**Crystals of 5 elements: minimum direct gaps**

Tabulated are calculated minimum direct gaps (HSE03, the unnamed code) for 8 crystals of 5 elements. Structures were relaxed beforehand with r2SCAN. The column of mean atomic mass follows directly from each formula.

| crystal | structure | mean atomic mass (u) | minimum direct gap (eV) |
|---|---|---|---|
| YSc8Ga2InN12 | C2/m | 36.3 | 1.400 |
| BaNaTiBiO6 | F-43m | 51.3 | 2.009 |
| BaNaZrBiO6 | F-43m | 55.7 | 2.805 |
| BaNaHfBiO6 | F-43m | 64.4 | 2.909 |
| LaTiAlPbO6 | F-43m | 51.7 | 3.816 |
| LaZrAlPbO6 | F-43m | 56.0 | 4.519 |
| LaHfAlPbO6 | F-43m | 64.8 | 4.560 |
| LaAlSnPbO6 | F-43m | 58.8 | 4.787 |

The minimum direct gap is largest for LaAlSnPbO6, at 4.787 eV, and smallest for YSc8Ga2InN12, at 1.400 eV. A larger minimum direct gap tends to go with a higher mean atomic mass.

The trend does not hold for LaZrAlPbO6 and BaNaHfBiO6: with a larger minimum direct gap (4.519 eV against 2.909 eV), LaZrAlPbO6 has a lower mean atomic mass (56.0 u against 64.4 u). The mean minimum direct gap is 4.420 eV for the 4 crystals that contain lead and 2.281 eV for all others. Along LaTiAlPbO6 3.816 eV, LaZrAlPbO6 4.519 eV, LaHfAlPbO6 4.560 eV, each step down the group increases the minimum direct gap.